## Crystals that contain sulfur and their calculated Poisson's ratio, maximum zone-centre phonon frequency without LO shift and elastic constant C12

Calculated Poisson's ratio, maximum zone-centre phonon frequency without LO shift and elastic constant C12 for 8 crystals that contain sulfur are given in the table. The calculations used PET-OMat-S+D3(BJ) as implemented in UPET.

\begin{tabular}{lrrrr}
\hline
crystal & structure & Poisson's ratio & max. phonon at Γ, no LO shift (cm⁻¹) & C12 (GPa) \\
\hline
As2Te2S & R-3m & 0.2754 & 248.60 & 28.4 \\
TiSn3SeS7 & P3m1 & 0.2776 & 365.46 & 38.4 \\
TiSn2Se3S3 & P3m1 & 0.2758 & 335.00 & 39.5 \\
MgZn4Se4S & R3m & 0.3236 & 340.89 & 43.7 \\
Zn3HgSeS3 & R3m & 0.3305 & 301.32 & 50.8 \\
ZnSnS3 & R-3 & 0.3248 & 353.86 & 51.7 \\
Mo4Te2Se3S3 & P3m1 & 0.2475 & 442.97 & 52.1 \\
Pt3SnS8 & P-3m1 & 0.2236 & 339.81 & 53.5 \\
\hline
\end{tabular}

The Poisson's ratio ranges from 0.2236 for Pt3SnS8 to 0.3305 for Zn3HgSeS3. In this set of crystals, the elastic constant C12 and the Poisson's ratio do not appear to be related in any clear way. With elastic constants C12 of 51.7 GPa and 52.1 GPa, ZnSnS3 and Mo4Te2Se3S3 hardly differ in this respect, whereas their Poisson's ratios of 0.3248 and 0.2475 do.

Calculations of this kind do not establish whether all of these crystals can actually be made, and some of them exist only on paper.